**Computed minimum direct gap, effective hole mass and effective electron mass, crystals that contain zirconium**

This table holds the minimum direct gap, effective hole mass and effective electron mass of 8 crystals that contain zirconium, calculated with PBE in SIESTA 5.4.2. I did not relax the structures with the method used for these numbers. They were relaxed with PBEsol first. I did not calculate the mean atomic mass. It is fixed by the formula of each crystal.

```
crystal,mean atomic mass (u),minimum direct gap (eV),hole mass (mₑ),electron mass (mₑ)
ZrHf3Se8 (I-42m),104.9,0.8,0.29,0.18
ZrSnPb2O6 (I4mm),72.0,2.7,0.68,0.32
ZrHfSiGeO8 (Imm2),41.5,1.4,1.67,0.43
Y2ZrHfO7 (Cm),50.9,4.7,1.74,0.50
ZrHfGe2O8 (I-4m2),45.2,4.3,2.31,0.51
MgZr2PbO6 (Pmm2),51.0,3.3,1.62,0.55
BaZrAl2O6 (P4/mmm),37.9,2.1,0.82,0.60
ZrHfO4 (R-3m),55.6,3.7,0.71,0.84
```

I get the largest effective hole mass for ZrHfGe2O8, at 2.31 mₑ, and the smallest effective hole mass for ZrHf3Se8, at 0.29 mₑ. As a rule in this table, a larger effective hole mass goes together with a lower mean atomic mass. An exception is Y2ZrHfO7: its effective hole mass is larger than that of BaZrAl2O6 (1.74 mₑ against 0.82 mₑ), yet its mean atomic mass is higher (50.9 u against 37.9 u). Some of these crystals exist only on paper, and calculations of this kind cannot show which of them can be made.